### Calculated work function, density of states near the Fermi level and mean nearest-neighbour distance of films with (311) faces

I've put the work function, density of states near the Fermi level and mean nearest-neighbour distance of 7 films with (311) faces into the table below. The figures come from PBEsol calculations run in the unnamed plane-wave code.

```
crystal     crystal structure                     film  work function (eV)  DOS within 0.2 eV of the Fermi level (states/eV per atom)  mean nearest-neighbour distance (Å)
ThB6(311)               Pm-3m                    6.2 Å                4.37                                                       0.31                                1.811
GaFe3(311)         Cu3Au type                    6.5 Å                4.41                                                       0.89                                2.428
FeNi3(311)         Cu3Au type                    4.2 Å                4.81                                                       1.05                                2.330
AlNi3(311)         Cu3Au type                    5.3 Å                4.59                                                       1.15                                2.403
MnNi3(311)         Cu3Au type                    4.2 Å                4.77                                                       1.25                                2.338
Co3Rh(311)         Cu3Au type                    6.5 Å                4.69                                                       1.28                                2.392
Rh(311)                     –  11 Å, Rh at the surface                4.97                                                       1.50                                2.613
```

Rh(311) has the largest work function in the table, at 4.97 eV, and ThB6(311) the smallest, at 4.37 eV. On the whole, crystals with a larger work function also have a higher density of states near the Fermi level, though not without exceptions. FeNi3(311) goes against this: its work function is larger than that of Co3Rh(311) (4.81 eV against 4.69 eV), yet its density of states near the Fermi level is lower (1.05 states/eV per atom against 1.28 states/eV per atom).